For 10 crystals of space group I-42d we calculated the volume per atom, band gap on the k-point mesh and maximum atomic spin moment with PBE+U in VASP, and the table collects those values. A gap below 0.1 eV counts as zero. Keep in mind that the mean atomic mass comes from the formula, not from the calculations.

```
crystal     volume per atom (Å³)  gap on the k-point mesh (eV)  max. spin moment of an atom (μB)  mean atomic mass (u)
GdGaBi2                     28.6                           0.0                               6.9                   161
K5Mn3O6                     19.3                           0.0                               4.4                    33
Cs2Mn4O9                    17.4                           0.5                               3.0                    42
Rb5Mn2FeO6                  21.2                           1.0                               4.4                    49
K5Mn2FeO6                   19.2                           1.0                               4.4                    33
Cs5Mn2FeO6                  24.4                           1.1                               4.4                    66
Rb5VFe2O6                   21.1                           1.1                               3.6                    49
La2EuTe4                    33.2                           1.2                               6.7                   134
EuGd2S4                     22.3                           1.2                               6.9                    85
Cs5Fe3O6                    24.1                           2.2                               4.1                    66
```

So mean atomic mass and volume per atom tend to rise together, and a higher mean atomic mass generally means a larger volume per atom. Against the trend, Cs2Mn4O9 has a higher mean atomic mass than K5Mn3O6, 42 u against 33 u, and a volume per atom that is smaller, 17.4 Å³ against 19.3 Å³.